## Crystals of space group P6_3/m: band gap and density

This table lists the band gap and density of 7 crystals of space group P6_3/m, calculated with r2SCAN in VASP.

| crystal | band gap (eV) | density (g/cm³) |
|---|---|---|
| V3Te4 | 0.00 | 6.7 |
| Ge3Bi2O9 | 3.61 | 6.2 |
| Sn3N4 | 0.54 | 5.9 |
| Sn3Sb4 | 0.00 | 5.0 |
| Sn3As4 | 0.00 | 4.7 |
| Sn3P4 | 0.00 | 3.9 |
| LaCl3 | 4.44 | 3.8 |

Of the crystals listed, V3Te4 has the highest density (6.7 g/cm³) and LaCl3 the lowest (3.8 g/cm³). No systematic connection between the band gap and the density is apparent in these data.